Calculated with PBEsol in the unnamed code, the minimum optical phonon frequency, mean nearest-neighbour distance and maximum zone-centre phonon frequency without LO shift of 12 crystals of space group Pa-3 are collected in the table below. The mean atomic mass is not a calculated result but follows from the formula.

| crystal | min. optical phonon at Γ (cm⁻¹) | mean nearest-neighbour distance (Å) | mean atomic mass (u) | max. phonon at Γ, no LO shift (cm⁻¹) |
|---|---|---|---|---|
| PtBi2 | 41.45 | 2.78 | 204.35 | 145 |
| PdTe2 | 59.98 | 2.72 | 120.54 | 166 |
| InAs | 40.75 | 2.62 | 94.87 | 214 |
| TiS2 | -123.01 | 2.43 | 37.33 | 321 |
| InP | 53.40 | 2.53 | 72.90 | 328 |
| IrS2 | 84.06 | 2.34 | 85.45 | 414 |
| PdS2 | 88.56 | 2.19 | 56.85 | 432 |
| InN | 73.74 | 2.13 | 64.41 | 548 |
| HgO2 | 36.42 | 1.76 | 77.53 | 790 |
| CdO2 | 78.95 | 1.75 | 48.14 | 862 |
| ZnO2 | 126.95 | 1.68 | 32.46 | 869 |
| GeN2 | 217.41 | 1.63 | 33.55 | 994 |

Where the mean nearest-neighbour distance is larger, the maximum zone-centre phonon frequency without LO shift is usually lower. Compare InP with TiS2: the mean nearest-neighbour distance is 2.53 Å against 2.43 Å, while the maximum zone-centre phonon frequency without LO shift is 328 cm⁻¹ against 321 cm⁻¹, so InP has the higher maximum zone-centre phonon frequency without LO shift despite the larger mean nearest-neighbour distance. Of all entries, PtBi2 reaches the largest mean nearest-neighbour distance (2.78 Å) and GeN2 the smallest (1.63 Å). In the series InN 2.13 Å, InP 2.53 Å, InAs 2.62 Å, one element moves down a group, and the mean nearest-neighbour distance rises at each step.

Phonon frequencies below zero in this table are imaginary frequencies and mark the structure as unstable in this form.